# Calculated distance to the site's neighbours and change in volume per atom for point defects in crystals that contain mercury

Below you will find distance to the site's neighbours and change in volume per atom of 10 point defects in crystals that contain mercury. The numbers come from PBE calculations run in Quantum ESPRESSO.

| crystal | crystal structure | defect | mean distance to neighbours (Å) | change in volume (%) |
|---|---|---|---|---|
| HgCdTe2 | R3m | Cl-doped, cell of 28 atoms | 3.1217 | 1.01 |
| Ag5Hg | P3m1 | 10% Au | 2.9603 | -0.08 |
| ZnCdHg2Te4 | Pmm2 | In-doped, cell of 32 atoms | 2.8858 | 0.87 |
| NaLiHg | P-6m2 | Cu-doped, cell of 36 atoms | 2.7181 | -0.78 |
| Zn3HgTe2S2 | P3m1 | 25% Cl | 2.5978 | 4.30 |
| ZnHg4Se5 | R3m | 25% Au | 2.5970 | -3.54 |
| LiHgP | R3m | Cu-doped, +3% biaxial strain in the (111) plane, cell of 24 atoms | 2.5061 | -2.10 |
| ZnHgTeS | Pmm2 | Al-doped, cell of 32 atoms | 2.4931 | 0.87 |
| Be3HgS4 | Cm | 8.33% Ga | 2.4524 | 3.05 |
| CsHgF3 | cubic perovskite | La-doped, cell of 35 atoms | 2.3165 | 4.20 |

There is no obvious pattern connecting change in volume per atom with distance to the site's neighbours in the table. Of all the crystals listed, Cl-doped HgCdTe2 has the largest distance to the site's neighbours (3.1217 Å) and La-doped CsHgF3 the smallest (2.3165 Å).